Calculations with r2SCAN in VASP 6.6.1 supply the maximum gap near the Fermi level and maximum atomic spin moment of 7 indium-doped crystals, and the table collects the results.

| crystal | crystal structure | defect | max. gap near the Fermi level (eV) | max. spin moment of an atom (μB) |
|---|---|---|---|---|
| ZrHf3O8 | P-42m | In-doped, cell of 48 atoms | 4.876 | 0.04 |
| BeSiN2 | Pna2_1 | In-doped, cell of 32 atoms | 5.330 | 0.22 |
| Si3Ge2SnN8 | C2 | In-doped, cell of 28 atoms | 1.855 | 0.40 |
| BaCaW2O8 | I-4 | In-doped, cell of 48 atoms | 2.098 | 0.47 |
| MgMoO4 | P2/c | In-doped, cell of 24 atoms | 2.460 | 0.55 |
| WSnO5 | Cm | In-doped, cell of 42 atoms | 1.613 | 0.74 |
| CoCO3 | R-3c | In-doped, cell of 40 atoms | 1.144 | 2.63 |

The maximum gap near the Fermi level ranges from 1.144 eV for In-doped CoCO3 up to 5.330 eV for In-doped BeSiN2, so these two crystals mark the smallest and the largest maximum gap near the Fermi level in the table. A general trend links the two properties, in that a larger maximum gap near the Fermi level usually comes with a smaller maximum atomic spin moment. In-doped MgMoO4 and In-doped Si3Ge2SnN8 run against this tendency. In-doped MgMoO4 has the larger maximum gap near the Fermi level (2.460 eV against 1.855 eV), while its maximum atomic spin moment of 0.55 μB is larger than the 0.40 μB of In-doped Si3Ge2SnN8.